A table of volume per atom and bulk modulus for crystals of space group P3m1 that contain arsenic

The values in the table are the volume per atom and bulk modulus of 7 crystals of space group P3m1 that contain arsenic, each calculated with PET-OMat-S in UPET.

```
crystal     volume per atom (Å³)  bulk modulus (GPa)
FeRhBiAs                    18.7               70.69
Al6Sb3As2P                  26.3               57.19
GaIn5As3P3                  27.1               53.34
Al3Sb2As                    27.9               53.16
Ga6Sb3As2P                  26.3               51.50
Al4Sb3As                    28.5               51.36
In6Sb3As2P                  32.5               42.09
```

The bulk modulus ranged from 42.09 GPa for In6Sb3As2P to 70.69 GPa for FeRhBiAs. The bulk modulus and the volume per atom tended to move in opposite directions in this table. The tendency did not hold for GaIn5As3P3 and Ga6Sb3As2P. Although GaIn5As3P3 had the higher bulk modulus, 53.34 GPa against 51.50 GPa, its volume per atom was larger (27.1 Å³ against 26.3 Å³). Among the 4 crystals that contain phosphorus, the bulk modulus averaged 51.03 GPa, against 58.40 GPa among the rest.